Crystals of space group P-43m that contain silicon: shear modulus, formation energy, bulk modulus and volume per atom

In this exercise we examine 15 crystals of space group P-43m that contain silicon. The table reports their shear modulus, formation energy, bulk modulus and volume per atom, each calculated with PET-OMat-S as implemented in UPET.

```
crystal        shear modulus (GPa)  formation energy (eV/atom)  bulk modulus (GPa)  volume per atom (Å³)
Si3Bi4                        16.2                      0.3409               35.61                  32.4
TaSi3Ge4                      26.9                      0.3954               68.24                  23.3
SiGe4Sn3                      30.3                      0.0615               50.44                  27.8
Si3Sn5                        30.5                      0.1454               46.11                  30.0
Li4Ga4SiGe3                   35.6                     -0.2145               54.80                  17.7
Si3Ge4Sn                      43.7                      0.0668               62.96                  23.7
Mo3SiC4                       44.3                      0.4172              217.34                  12.3
Si7C                          65.3                      0.1606              102.30                  17.5
Ti4NiPt3Si4                   75.6                     -0.8948              159.62                  16.4
VCo4Mo3Si4                    81.6                     -0.3034              191.37                  14.0
Ti4Ni3PtSi4                   87.7                     -0.7906              156.14                  15.1
V3Co4MoSi4                    99.0                     -0.4873              195.13                  13.5
V3MnFe4Co4Si4                 99.6                     -0.4602              224.54                  11.2
Si4GeC3                      113.5                      0.1853              155.21                  12.9
Si5C3                        123.6                      0.1369              158.67                  12.7
```

The volume per atom is largest for Si3Bi4, which reaches 32.4 Å³, and smallest for V3MnFe4Co4Si4, which has 11.2 Å³. On the whole, crystals with a higher bulk modulus have a smaller volume per atom. One exception is Ti4NiPt3Si4. Its bulk modulus of 159.62 GPa exceeds the 155.21 GPa of Si4GeC3, while its volume per atom, at 16.4 Å³, is larger than that of Si4GeC3, at 12.9 Å³. Averaged over the 3 crystals that contain tin, the volume per atom is 27.2 Å³. For the remaining crystals the mean is 16.6 Å³. It should be borne in mind that calculations of this kind do not show whether all of these crystals can be made. Some of them exist only on paper.